**Calculated volume per atom and band gap for crystals that contain phosphorus**

Here, 10 crystals that contain phosphorus are listed with their volume per atom and band gap. Each value was computed with r2SCAN+rVV10 in VASP.

```
crystal	volume per atom (Å³)	band gap (eV)
BeSnP2 (I-42d)	19.76	1.176
PbPTe3 (R-3)	33.97	1.124
YPbPI2 (P-6m2)	42.99	0.904
Al2In2SbP3 (Pm)	24.88	0.363
Ge2P2Te5 (P-3m1)	26.22	0.208
AsP (R3m)	19.07	0.000
PtP2 (P-3m1)	14.82	0.000
AlB5P6 (Amm2)	17.39	0.000
VMoP2F2 (P-6m2)	13.99	0.000
Al3B3P2N4 (P3m1)	10.56	0.000
```

The columns for volume per atom and band gap show a trend. The band gap mostly increases as the volume per atom increases. The trend does not hold for YPbPI2 and BeSnP2. YPbPI2 has a volume per atom of 42.99 Å³, while BeSnP2 has 19.76 Å³. However, YPbPI2 has a band gap of 0.904 eV, which is smaller than the 1.176 eV of BeSnP2.